Table of calculated net spin moment per atom and Fermi velocity for crystals that contain iron

The table below lists the net spin moment per atom and Fermi velocity of 8 crystals that contain iron, calculated at the PBE+rVV10L level with VASP. All calculations were carried out on structures that had been relaxed beforehand using PBE. The mean atomic mass given in the table follows from the composition alone and does not depend on the calculations.

| crystal | structure | mean atomic mass (u) | net moment per atom (μB) | mean Fermi velocity (×10⁵ m/s) |
|---|---|---|---|---|
| AlFeCo2 | Heusler | 50.2 | 1.246 | 6.4 |
| FePdPt | Imm2 | 119.1 | 1.218 | 4.1 |
| FeCo | CsCl type | 57.4 | 2.268 | 3.9 |
| MnFePt | Imm2 | 102.0 | 2.268 | 3.5 |
| FeNiPt | Imm2 | 103.2 | 1.248 | 3.4 |
| AlFe | CsCl type | 41.4 | 0.350 | 3.0 |
| FeCo | R-3m | 57.4 | 2.085 | 2.9 |
| FeCoPt | Imm2 | 103.3 | 1.628 | 2.7 |

Comparing the net spin moment per atom with the Fermi velocity, we find no clear trend in this table. A similar net spin moment per atom, 1.246 μB for AlFeCo2 and 1.248 μB for FeNiPt, does not imply a similar Fermi velocity: the values are 6.4 ×10⁵ m/s and 3.4 ×10⁵ m/s.